**Calculated estimated Vickers hardness, lattice parameter a and formation energy of crystals of space group I-42m that contain phosphorus**

Each row of the table is one of 8 crystals of space group I-42m that contain phosphorus, with its estimated Vickers hardness, lattice parameter a and formation energy as obtained from PET-OMAD-S calculations in UPET 0.3.1.

```json
[
  {"crystal": "In4SbAs2P", "estimated Vickers hardness (GPa)": 3.8, "a (Å)": 6.15, "formation energy (eV/atom)": -0.1573},
  {"crystal": "Al4SbAsP2", "estimated Vickers hardness (GPa)": 5.5, "a (Å)": 5.69, "formation energy (eV/atom)": -0.3864},
  {"crystal": "Al4As3P", "estimated Vickers hardness (GPa)": 5.6, "a (Å)": 5.62, "formation energy (eV/atom)": -0.4635},
  {"crystal": "Ga4SbAs2P", "estimated Vickers hardness (GPa)": 5.8, "a (Å)": 5.72, "formation energy (eV/atom)": -0.2722},
  {"crystal": "Ga3InP4", "estimated Vickers hardness (GPa)": 5.8, "a (Å)": 5.55, "formation energy (eV/atom)": -0.3418},
  {"crystal": "Al4AsP3", "estimated Vickers hardness (GPa)": 6.2, "a (Å)": 5.52, "formation energy (eV/atom)": -0.5326},
  {"crystal": "Ga4AsP3", "estimated Vickers hardness (GPa)": 6.5, "a (Å)": 5.49, "formation energy (eV/atom)": -0.3775},
  {"crystal": "InB3P4", "estimated Vickers hardness (GPa)": 12.7, "a (Å)": 4.88, "formation energy (eV/atom)": -0.1025}
]
```

There is no clear connection here between the formation energy and the estimated Vickers hardness.